Here we look at 13 films that contain phosphorus. For each one the table gives surface energy, density of states near the Fermi level and work function, calculated with PBEsol using GPAW.

| crystal | crystal structure | film | surface energy (J/m²) | DOS within 0.2 eV of the Fermi level (states/eV per atom) | work function (eV) |
|---|---|---|---|---|---|
| Co2W2BP(010) | Pmn2_1 | 11.7 Å | 3.03 | 0.840 | 5.0 |
| ZrMoP2(11-20) | P-6m2 | 6.6 Å | 2.29 | 0.725 | 3.9 |
| TaWMoP3(010) | Amm2 | 9.7 Å | 2.72 | 0.657 | 4.5 |
| MnCoP(010) | Pnma | 5.1 Å | 2.51 | 0.649 | 4.7 |
| WP(110) | I4_1md | 4.5 Å | 2.08 | 0.621 | 4.9 |
| Ta2AsP(100) | Imm2 | 8.4 Å | 2.74 | 0.557 | 4.8 |
| In2AsP(11-20) | R-3m | 9.8 Å | 0.71 | 0.547 | 4.6 |
| TaNbAsP(100) | Imm2 | 11.8 Å | 2.70 | 0.456 | 4.8 |
| MoAsP(010) | Cmc2_1 | 11.5 Å | 1.24 | 0.344 | 4.8 |
| WP2(010) | Cmc2_1 | 16.7 Å | 1.71 | 0.324 | 5.0 |
| AlP(10-10) | NiAs type | 15.5 Å | 1.21 | 0.226 | 5.7 |
| AlIn2P3(10-10) | P-3m1 | 6.5 Å | 0.67 | 0.120 | 4.3 |
| YP(001) | rock salt | 16.8 Å | 0.85 | 0.102 | 4.2 |

The highest surface energy in this set belongs to Co2W2BP(010), and the lowest surface energy belongs to AlIn2P3(10-10). Their values are 3.03 J/m² and 0.67 J/m². For most crystals here, the surface energy and the density of states near the Fermi level change in the same direction. A higher surface energy usually comes with a higher density of states near the Fermi level. Not every pair fits. Compare Ta2AsP(100) (surface energy 2.74 J/m², density of states near the Fermi level 0.557 states/eV per atom) with ZrMoP2(11-20) (surface energy 2.29 J/m², density of states near the Fermi level 0.725 states/eV per atom). The surface energy is higher for Ta2AsP(100), and yet the density of states near the Fermi level is lower. For the surface energy, a mean of 2.72 J/m² holds for the 3 crystals that contain tantalum, and a mean of 1.63 J/m² for the others.